**Point defects in crystals that contain tellurium: outward shift of the neighbours, maximum shift of a host atom and maximum gap near the Fermi level**

The table covers 11 point defects in crystals that contain tellurium. Each row gives the outward shift of the neighbours, maximum shift of a host atom and maximum gap near the Fermi level as calculated with PBEsol in GPAW.

\begin{tabular}{lrrrrr}
\hline
crystal & crystal structure & defect & mean outward shift of neighbours (Å) & max. shift of a host atom (Å) & max. gap near the Fermi level (eV) \\
\hline
GaTe & – & Te-on-Ga antisite, sheet, cell of 36 atoms & 0.261 & 0.9 & 0.5 \\
ScSbTe2Se & – & Se-on-Sb antisite, sheet, cell of 35 atoms & 0.227 & 0.4 & 0.6 \\
Ge2TeS & Cm & Te-on-S antisite (site 1 of 2), cell of 32 atoms & 0.199 & 0.2 & 0.3 \\
AlGaTe2 & – & Ga-on-Te antisite (next to 3 Ga), sheet, cell of 36 atoms & 0.102 & 0.1 & 0.8 \\
Bi2Sb2Te5Se & – & Te-on-Sb antisite (next to 6 Te), sheet, cell of 20 atoms & 0.079 & 0.4 & 0.3 \\
Ga4TeSeS2 & – & Te-on-Se antisite, sheet, cell of 32 atoms & 0.053 & 0.1 & 1.3 \\
CsGaTe2 & C2/c & Cs vacancy (10-fold site), cell of 31 atoms & -0.001 & 0.1 & 1.4 \\
BiSbTe3 & – & Sb-on-Te antisite (next to 3 Bi and 3 Sb), sheet, cell of 20 atoms & -0.061 & 0.2 & 0.6 \\
Zn6TeSeS4 & P3m1 & S vacancy (site 2 of 4), cell of 35 atoms & -0.063 & 0.7 & 0.2 \\
Bi3SbTe4Se2 & – & Te vacancy (next to 1 Bi and 2 Sb), sheet, cell of 19 atoms & -0.071 & 0.2 & 0.4 \\
LiInTe2 & P3m1 & Te vacancy (next to 1 In and 3 Li), cell of 35 atoms & -0.268 & 0.7 & 0.2 \\
\hline
\end{tabular}

The maximum shift of a host atom and the maximum gap near the Fermi level tend to move in opposite directions in this table. Compare the Te-on-Ga antisite in GaTe with the Te-on-S antisite in Ge2TeS: at 0.9 Å against 0.2 Å, the maximum shift of a host atom of the Te-on-Ga antisite in GaTe is larger, while its maximum gap near the Fermi level of 0.5 eV is larger than the 0.3 eV of the Te-on-S antisite in Ge2TeS.